### How crystals that contain silicon compare in minimum direct gaps

What follows are the calculated minimum direct gaps of 10 crystals that contain silicon. The method was PBEsol, and the program was Quantum ESPRESSO. The mean atomic mass comes from the formula alone, not from the calculations.

```
crystal	structure	mean atomic mass (u)	minimum direct gap (eV)
WSi2O6	C222	37.3	0.7
Si3Ge2	R-3m	45.9	1.0
SiSn3O8	C2/m	42.7	1.4
TiSiO4	P2_1/c	23.3	1.5
ZrSiSn2O8	Cmm2	40.4	2.0
SiGe3O8	P2	31.2	2.6
ZrSi3O8	Pm	25.3	4.0
SiO2	P2_12_12_1	20.0	5.6
SiO2	Pbcn	20.0	5.7
Li2BeSiO4	C222_1	14.4	5.7
```

The minimum direct gap and the mean atomic mass mostly pull in opposite directions. A larger minimum direct gap usually comes with a lower mean atomic mass. SiSn3O8 and WSi2O6 go against this tendency. SiSn3O8 has the larger minimum direct gap, 1.4 eV against 0.7 eV. Yet its mean atomic mass is higher, 42.7 u against 37.3 u. SiGe3O8 and TiSiO4 also go against the trend. SiGe3O8 has the larger minimum direct gap, at 2.6 eV against 1.5 eV. Yet its mean atomic mass of 31.2 u is higher than the 23.3 u of TiSiO4.